**Computed minimum optical phonon frequency, maximum zone-centre phonon frequency without LO shift and formation energy of selected crystals that contain cadmium**

The table lists the minimum optical phonon frequency, maximum zone-centre phonon frequency without LO shift and formation energy of 7 crystals that contain cadmium, calculated with MACE-MPA-0 in MACE.

```
crystal      structure  min. optical phonon at Γ (cm⁻¹)  max. phonon at Γ, no LO shift (cm⁻¹)  formation energy (eV/atom)
Ga4CdSnO8        F-43m                            108.9                                   604                     -1.7072
CdSn2Pb3Te6       Amm2                            -37.8                                   105                     -0.3628
Mg4CdS5            R3m                             37.2                                   393                     -1.2642
BeCd5Se3S3        P3m1                             21.6                                   530                     -0.6226
Mg2Cd2SO3       P4/mmm                           -176.1                                   585                     -1.4946
Cd2Hg2TeS3        P3m1                             22.6                                   256                     -0.3171
ZnCd2Se2S        I-4m2                             46.3                                   253                     -0.6620
```

The lowest formation energy in the table is that of Ga4CdSnO8 (-1.7072 eV/atom), and the highest formation energy is that of Cd2Hg2TeS3 (-0.3171 eV/atom). For the majority of entries, a higher maximum zone-centre phonon frequency without LO shift is accompanied by a lower formation energy. BeCd5Se3S3 and Mg4CdS5 depart from this tendency. BeCd5Se3S3 has the higher maximum zone-centre phonon frequency without LO shift (530 cm⁻¹ against 393 cm⁻¹), yet its formation energy (-0.6226 eV/atom) is higher than that of Mg4CdS5 (-1.2642 eV/atom).

The phonon frequencies in the table follow the usual convention: an imaginary frequency is reported as a negative number. A structure with such a frequency is not stable in this form.